## Calculated band gaps for crystals that contain potassium

The table summarizes the band gaps computed for 7 crystals that contain potassium, using the rev-vdW-DF2 method as implemented in VASP. Prior to these calculations, all structures were relaxed with PBE. Unlike the other quantities, the mean atomic mass is fixed by the chemical formula and requires no calculation.

```
crystal,structure,band gap (eV),mean atomic mass (u)
K2CO3,C2/c,3.62,23.0
K2SiO3,C2/c,2.65,25.7
KSbO3,R-3,2.56,41.8
K2GeO3,C2/c,2.50,33.1
KTeSeO6,Imma,0.00,38.0
KNaPbN2,P-4m2,0.00,59.5
KFe2As2,I4/mmm,0.00,60.1
```

For the series K2CO3 3.62 eV, K2SiO3 2.65 eV, K2GeO3 2.50 eV, obtained by moving one element down its group, each step is accompanied by a decrease in band gap. Crystals with a higher mean atomic mass tend to show a smaller band gap. This tendency is not followed by KSbO3 and K2GeO3. Although the mean atomic mass of KSbO3 is higher (41.8 u against 33.1 u), its band gap of 2.56 eV is larger than the 2.50 eV of K2GeO3.